Take 17 crystals that contain oxygen. Their densities, as listed below, were obtained from PBE calculations in VASP. The mean atomic mass is the exception among the columns. It follows from the formula alone.

```
crystal	density (g/cm³)	mean atomic mass (u)
CaH12Cl2O6 (P321)	1.68	10.4
MgO3 (P6_3/mmc)	2.36	18.1
SrAlO4 (P2/c)	3.42	29.8
NbPO4 (F-43m)	5.27	31.3
MnO (R-3m)	5.13	35.5
BeCdO2 (Pna2_1)	5.85	38.4
Zn4S3O (P-4m2)	4.32	46.7
BiO5 (P-43m)	5.79	48.2
GaInO2 (C2)	6.78	54.1
Ga2SnO2 (P4/mmm)	6.15	58.0
Nb2MoO2 (I4/mmm)	7.49	62.8
KTaO2 (P-4m2)	5.29	63.0
Cd2SnO3 (Cmmm)	6.74	65.3
Nb2O (P6_3/mmc)	8.15	67.3
Y3NbO (P6/mmm)	4.35	75.1
LaNb4O (F-43m)	6.98	87.8
Ir3O (Im-3m)	16.18	148.2
```

The mean atomic mass and the density tend to move together. A higher mean atomic mass usually comes with a higher density. There can be exceptions. Not every pair follows this. For Y3NbO, the mean atomic mass is 75.1 u, above the 54.1 u of GaInO2. But the density of Y3NbO is 4.35 g/cm³, which is lower than the 6.78 g/cm³ of GaInO2. Compare Y3NbO with GaInO2. The atoms of Y3NbO weigh more on average. But they have more room each: 28.68 Å³ versus 13.26 Å³. Since density is mass per atom over volume per atom, that volume wins out. So Y3NbO ends up less dense. Likewise for Zn4S3O compared with NbPO4. The higher mean atomic mass belongs to Zn4S3O, with 46.7 u against 31.3 u. Its density should then follow the tendency. Instead it is lower, with 4.32 g/cm³ against 5.27 g/cm³ for NbPO4. Here Zn4S3O loses to NbPO4 in density. Its atoms are heavier, so that cannot be it. Its atoms take more room, at 17.95 Å³ each against 9.86 Å³. Since density is mean atomic mass over volume per atom, that settles it. In the table, Ir3O has the highest density. That value is 16.18 g/cm³. At the other end sits CaH12Cl2O6, with 1.68 g/cm³.